The volume per atom and bulk modulus were calculated for 6 crystals of space group Pm-3m. The method is SCAN. The program is VASP. The column for mean atomic mass follows directly from each formula.

```json
[
  {"crystal": "Bi", "volume per atom (Å³)": 33.78, "mean atomic mass (u)": 208.98, "bulk modulus (GPa)": 54},
  {"crystal": "La3PbC", "volume per atom (Å³)": 28.44, "mean atomic mass (u)": 127.19, "bulk modulus (GPa)": 64},
  {"crystal": "Sb", "volume per atom (Å³)": 29.19, "mean atomic mass (u)": 121.76, "bulk modulus (GPa)": 62},
  {"crystal": "Y3PbC", "volume per atom (Å³)": 23.53, "mean atomic mass (u)": 97.19, "bulk modulus (GPa)": 83},
  {"crystal": "Ge", "volume per atom (Å³)": 19.20, "mean atomic mass (u)": 72.63, "bulk modulus (GPa)": 79},
  {"crystal": "Ca4TeS3", "volume per atom (Å³)": 25.43, "mean atomic mass (u)": 48.01, "bulk modulus (GPa)": 53}
]
```

The volume per atom and the mean atomic mass tend to rise together. A larger volume per atom mostly goes with a higher mean atomic mass. Compare Sb and La3PbC. Sb has a larger volume per atom, 29.19 Å³ against 28.44 Å³. Yet its mean atomic mass is lower, 121.76 u against 127.19 u.